# Results for crystals that contain silicon, formation energy, density of states near the Fermi level and density

Below are the formation energy, density of states near the Fermi level and density for 12 crystals that contain silicon, calculated with PBEsol as implemented in VASP. The mean atomic mass column comes straight from the chemical formula rather than from the calculations.

| crystal | formation energy (eV/atom) | DOS within 0.2 eV of the Fermi level (states/eV per atom) | mean atomic mass (u) | density (g/cm³) |
|---|---|---|---|---|
| Y3Si2F (P-4m2) | -1.151 | 0.8 | 56.98 | 4.165 |
| TaWSiC (R3m) | -0.182 | 0.7 | 101.22 | 12.608 |
| MnCoOsSi (F-43m) | -0.308 | 0.6 | 83.05 | 11.559 |
| ZrPt3Si4 (Pm) | -0.630 | 0.5 | 98.60 | 10.281 |
| LaMg3Si2 (P6/mmm) | -0.211 | 0.5 | 44.67 | 3.463 |
| Hf2Nb3SiCN3 (Imm2) | -0.956 | 0.5 | 71.78 | 9.760 |
| MgSiAs2 (R-3m) | -0.163 | 0.4 | 50.56 | 4.495 |
| GaSi (wurtzite) | 0.300 | 0.4 | 48.90 | 3.905 |
| Ni2IrRuSi4 (Pm) | -0.630 | 0.3 | 65.38 | 8.496 |
| SiSnC2 (Pmm2) | 0.696 | 0.3 | 42.70 | 4.827 |
| NbSi3Ge2C2 (Amm2) | 0.283 | 0.3 | 43.31 | 4.608 |
| SiSnP2 (I-42d) | 0.014 | 0.1 | 52.19 | 4.189 |

There is a general tendency for the mean atomic mass to be lower where the formation energy is higher, with some exceptions. The trend breaks for TaWSiC relative to Y3Si2F, where a higher formation energy (-0.182 eV/atom rather than -1.151 eV/atom) comes with a mean atomic mass that is higher, namely 101.22 u rather than 56.98 u. A further case that does not fit is SiSnP2 compared with LaMg3Si2: even with the higher formation energy of the two, 0.014 eV/atom against -0.211 eV/atom, SiSnP2 shows a higher mean atomic mass of 52.19 u, while LaMg3Si2 sits at 44.67 u.